Crystals of space group Pm-3m, calculated band gaps

The table below lists the band gaps of 8 crystals of space group Pm-3m, calculated with LDA in the unnamed plane-wave code. The mean atomic mass was not a result of the calculations. It follows from the formula.

| crystal | mean atomic mass (u) | band gap (eV) |
|---|---|---|
| ScF3 | 25.49 | 6.4 |
| PbZrO3 | 69.28 | 2.4 |
| WO3 | 57.96 | 0.6 |
| CsGeBr3 | 89.05 | 0.1 |
| LaB6 | 29.11 | 0.0 |
| Te | 127.60 | 0.0 |
| Sb | 121.76 | 0.0 |
| YB6 | 21.97 | 0.0 |

We found no clear connection between the band gap and the mean atomic mass of these crystals.